### Calculated surface energy and mean nearest-neighbour distance for films with (100) faces

Here we report the surface energy and mean nearest-neighbour distance for 6 films with (100) faces, all calculated with PET-OMAD-S using UPET.

```
crystal        crystal structure    film  surface energy (J/m²)  mean nearest-neighbour distance (Å)
PdPtSi2(100)              Pmn2_1   3.6 Å                    1.4                               2.3908
GaInTeS(100)              Pmn2_1   4.1 Å                    0.2                               2.5701
Ga2InP3(100)               I-4m2   7.9 Å                    0.8                               2.3745
ScGaInN3(100)             P2_1/m   5.6 Å                    2.4                               2.0313
TiSi(100)                   Pnma   9.6 Å                    2.5                               2.4513
Ag2Mo3(100)                 C2/m  13.6 Å                    2.6                               2.5070
```

Across these crystals, the mean nearest-neighbour distance and the surface energy do not relate in any obvious pattern. For the 3 crystals that contain indium, the surface energy averages 1.1 J/m², compared with 2.2 J/m² for the rest. Ag2Mo3(100) has the highest surface energy in the table, at 2.6 J/m², and GaInTeS(100) has the lowest, at 0.2 J/m².